The table below lists the density and shear modulus of 9 crystals that contain chromium, as calculated with PET-OMat-S in UPET 0.3.1.

| crystal | structure | density (g/cm³) | shear modulus (GPa) |
|---|---|---|---|
| VCrCd2Pt2 | R3m | 10.4 | 12.3 |
| HfCrGa4 | Pmmm | 8.5 | 31.0 |
| CrIr3Si4 | R3 | 11.3 | 47.3 |
| CrFeOs2Sb6As2 | Cm | 9.3 | 68.6 |
| MnCrP | P4/nmm | 6.5 | 75.5 |
| Cr4GaTlC2 | P-6m2 | 8.5 | 81.8 |
| Ti2CrN3 | Immm | 5.6 | 132.2 |
| CrSi2 | I4/mmm | 5.0 | 161.6 |
| CrAlMo4N6 | R3 | 7.9 | 163.1 |

The lowest density was calculated for CrSi2, 5.0 g/cm³, whereas CrIr3Si4 reaches the highest density in the set, 11.3 g/cm³. When the crystals are compared in pairs, the one with the higher shear modulus usually has the lower density. Compare CrAlMo4N6 and Ti2CrN3: the shear modulus is higher for CrAlMo4N6 (163.1 GPa against 132.2 GPa), whereas the density of CrAlMo4N6 is higher (7.9 g/cm³ against 5.6 g/cm³). This does not follow the tendency. The shear modulus hardly distinguishes CrSi2 from CrAlMo4N6, at 161.6 GPa and 163.1 GPa, whereas their densities differ markedly, 5.0 g/cm³ against 7.9 g/cm³.